In the table that follows, 6 crystals of space group Amm2 that contain cadmium are listed together with their density, formation energy and mean nearest-neighbour distance. These values were not measured but calculated, with PBEsol in GPAW.

| crystal | density (g/cm³) | formation energy (eV/atom) | mean nearest-neighbour distance (Å) |
|---|---|---|---|
| Al3Cd5 | 6.688 | 0.1297 | 2.81 |
| Mg3CdO4 | 3.831 | -2.1944 | 1.99 |
| Zn3CdS4 | 4.204 | -0.7189 | 2.33 |
| Zn3Ga2Cd3 | 7.801 | 0.0995 | 2.76 |
| Zn3CdSe4 | 5.188 | -0.5809 | 2.45 |
| Zn3CdO4 | 5.792 | -1.2970 | 1.98 |

The values of the mean nearest-neighbour distance spanned the range between Zn3CdO4, with 1.98 Å, and Al3Cd5, with 2.81 Å. Where the mean nearest-neighbour distance was larger, the formation energy was mostly higher too. One exception was Mg3CdO4: its mean nearest-neighbour distance was larger than that of Zn3CdO4 (1.99 Å against 1.98 Å), yet its formation energy, -2.1944 eV/atom, was lower than the -1.2970 eV/atom of Zn3CdO4. The series Zn3CdO4 1.98 Å, Zn3CdS4 2.33 Å, Zn3CdSe4 2.45 Å showed a steady rise of the mean nearest-neighbour distance as one element was replaced by the next one down its group.